**Calculated minimum direct gaps for crystals that contain aluminium**

I ran WC calculations in FLEUR MaX-R8.1 for 18 crystals that contain aluminium. The table gives their minimum direct gaps. The crystal structures had been relaxed beforehand with r2SCAN, a different method from the one used here. The mean atomic mass was not calculated. It is read off from the formula of each crystal.

| crystal | minimum direct gap (eV) | mean atomic mass (u) |
|---|---|---|
| Al4Sb3As (Amm2) | 0.4 | 68.52 |
| GaAlN2 (R-3m) | 2.8 | 31.18 |
| LaScAl2O6 (P-3m1) | 3.7 | 33.38 |
| YScAl2O6 (P-3m1) | 4.2 | 28.38 |
| AlAgO2 (P6_3/mmc) | 2.5 | 41.71 |
| Al4GaN5 (R-3m) | 4.1 | 24.77 |
| AlAgS2 (P3m1) | 1.8 | 49.74 |
| ScAlBi2O6 (P4/mmm) | 1.0 | 58.59 |
| AlIn2P3 (P3m1) | 1.1 | 58.26 |
| YAlGa2N4 (I-4) | 2.4 | 38.92 |
| Al2Ga2SbAs3 (Pm) | 0.5 | 67.49 |
| InAlSb2 (P-4m2) | 0.4 | 96.33 |
| AlP (wurtzite) | 2.3 | 28.98 |
| YAl2GaN4 (Pm) | 2.6 | 33.58 |
| AlGa2Sb3 (P3m1) | 0.2 | 88.62 |
| Al4GaAsP4 (R3m) | 1.7 | 37.65 |
| AlGa3Sb4 (P-43m) | 0.2 | 90.40 |
| AlN (wurtzite) | 4.2 | 20.49 |

Crystals with a larger minimum direct gap mostly have a lower mean atomic mass. It is a tendency, not a strict rule. YAl2GaN4 is one case that doesn't fit. Its minimum direct gap of 2.6 eV is larger than the 2.3 eV of AlP. Its mean atomic mass of 33.58 u is higher than the 28.98 u of AlP. The mean minimum direct gap is 0.3 eV for the 5 crystals that contain antimony. It is 2.6 eV for all others.